# Calculated formation energy and volume per atom for crystals that contain arsenic

This table holds formation energy and volume per atom of 6 crystals that contain arsenic. Each value is a PBE result from GPAW.

| crystal | structure | formation energy (eV/atom) | volume per atom (Å³) |
|---|---|---|---|
| Cs3KAg2As2 | Pm | −0.37 | 36.8 |
| AsTe | rock salt | 0.10 | 26.0 |
| Ga4SbAs3 | P-43m | −0.28 | 25.5 |
| Al2Ga2SbAs3 | P-4m2 | −0.32 | 25.3 |
| Ta2As3P | C2/m | −0.52 | 17.8 |
| AlAsO4 | I-4 | −1.92 | 17.0 |

The formation energy ranges from −1.92 eV/atom for AlAsO4 to 0.10 eV/atom for AsTe. As a rule, where the volume per atom is larger, the formation energy is higher too. Against the trend, Cs3KAg2As2 has a larger volume per atom than Ga4SbAs3, 36.8 Å³ against 25.5 Å³, and a formation energy that is lower, −0.37 eV/atom against −0.28 eV/atom.